### Calculated elastic constant C12 and elastic constant C13 of crystals that contain tantalum

For this exercise we take 18 crystals that contain tantalum and tabulate their elastic constant C12 and elastic constant C13, values that were calculated with PBE using the unnamed plane-wave code. The mean atomic mass is simply obtained from the formula of each crystal, not from the calculations.

```
crystal        structure  mean atomic mass (u)  C12 (GPa)  C13 (GPa)
TaBe12            I4/mmm                    22         -7       60.6
K4TaSbO6              P3                    46         38        1.5
Li2TaSbO6            R-3                    41         57       99.5
Na2TaNbO6           P4/m                    42         68       61.3
Sr3LiTaO6           R-3c                    50         74       42.4
Ba4TaNbAl2O12     I4/mmm                    53         78       99.1
Ba2TiTaO6         P4/mmm                    60         96       90.8
Ba2TaAlO6         P4/mmm                    58        100       99.3
TaNbAl2Pb4O12     I4/mmm                    67        106      111.9
TaNb2P3            P-6m2                    77        110      146.7
Ti3Ta3Cu2Ru4       P-3m1                   101        158      151.9
Ta2NbC3            P-3m1                    82        164      201.6
Ta2N               P-31m                   125        173      197.5
Ta6Cr7              R-3m                   112        181      173.6
TaWMoN3               R3                    84        183      216.8
TaNb2N3            P-6m2                    68        204      135.5
TaCo2Ir           P4/mmm                   123        231      181.3
TaWC2             P4/mmm                    97        270      158.7
```

- The elastic constant C12 is highest for TaWC2, at 270 GPa, and lowest for TaBe12, at -7 GPa.
- There is a general tendency for the mean atomic mass to be higher in crystals whose elastic constant C12 is higher, even if not every pair follows it.
- TaNb2N3 and Ti3Ta3Cu2Ru4 go against this tendency. TaNb2N3 has the higher elastic constant C12 (204 GPa against 158 GPa), yet its mean atomic mass is lower: 68 u against 101 u.
- Once more the tendency fails for TaWC2 and Ta2N. Of the two, TaWC2 shows the higher elastic constant C12, 270 GPa against 173 GPa, but TaWC2's mean atomic mass of 97 u is lower than the value of 125 u obtained for Ta2N.
- The 8 crystals that contain oxygen have a mean elastic constant C12 of 77 GPa, while the others average 167 GPa.